### Computed maximum zone-centre phonon frequency without LO shift and formation energy for a set of crystals of space group Pmmm

Using MACE 0.3.16 at the MACE-MPA-0 level, we have calculated the maximum zone-centre phonon frequency without LO shift and formation energy of 8 crystals of space group Pmmm. The results are collected in the table below.

```
crystal      max. phonon at Γ, no LO shift (cm⁻¹)  formation energy (eV/atom)
NiPtRu2                                     192.8                      0.1202
Mn2Fe2Ni3Pd                                 259.6                     -0.0361
FeCo2Pt3                                    210.4                     -0.1375
TiTaSiGe                                    354.0                     -0.3246
Ti3VSi2Ge2                                  347.2                     -0.3882
Lu2CoIrC2                                   843.2                     -0.4810
ScTaB4                                      804.5                     -0.8744
Si3SnO8                                     939.9                     -2.3857
```

The maximum zone-centre phonon frequency without LO shift is highest for Si3SnO8, at 939.9 cm⁻¹, and lowest for NiPtRu2, at 192.8 cm⁻¹. The formation energy and the maximum zone-centre phonon frequency without LO shift broadly move in opposite directions: where the former is higher, the latter is usually lower. Comparing Mn2Fe2Ni3Pd with FeCo2Pt3 illustrates a departure from the trend. With a formation energy of -0.0361 eV/atom against -0.1375 eV/atom, Mn2Fe2Ni3Pd might be expected to follow the pattern, yet its maximum zone-centre phonon frequency without LO shift of 259.6 cm⁻¹ is higher than the 210.4 cm⁻¹ found for FeCo2Pt3.